### Computed band gaps for crystals of space group P-3m1

In a series of VASP 6.6.1 calculations with optB88-vdW, the band gaps were determined for 9 crystals of space group P-3m1, and the table summarizes the outcome. As a preliminary step, the crystal structures had been relaxed with PBE, and these structures were then used unchanged. No calculation was needed for the mean atomic mass, which is obtained directly from the chemical formula.

| crystal | mean atomic mass (u) | band gap (eV) |
|---|---|---|
| SrMg2CdH8 | 21 | 1.9 |
| SrMg2FeH8 | 17 | 1.8 |
| SrMg2SnH8 | 22 | 1.2 |
| Mn2NiO3 | 36 | 0.7 |
| Zn2NiO3 | 40 | 0.6 |
| ZrTaAlC | 78 | 0.0 |
| HfTaNbC3 | 81 | 0.0 |
| Cs2MgTiBr6 | 82 | 0.0 |
| AlGaIn2O4 | 49 | 0.0 |

If only the 3 crystals that contain strontium are considered, the average band gap is 1.6 eV, whereas the other crystals give an average of 0.2 eV. As a rule, though not without exceptions, the crystals with a higher mean atomic mass are those with a smaller band gap. An exception to the trend appears when SrMg2CdH8 is compared with SrMg2FeH8. The mean atomic mass of SrMg2CdH8, 21 u, is higher than that of SrMg2FeH8, 17 u, and still its band gap is larger, 1.9 eV against 1.8 eV.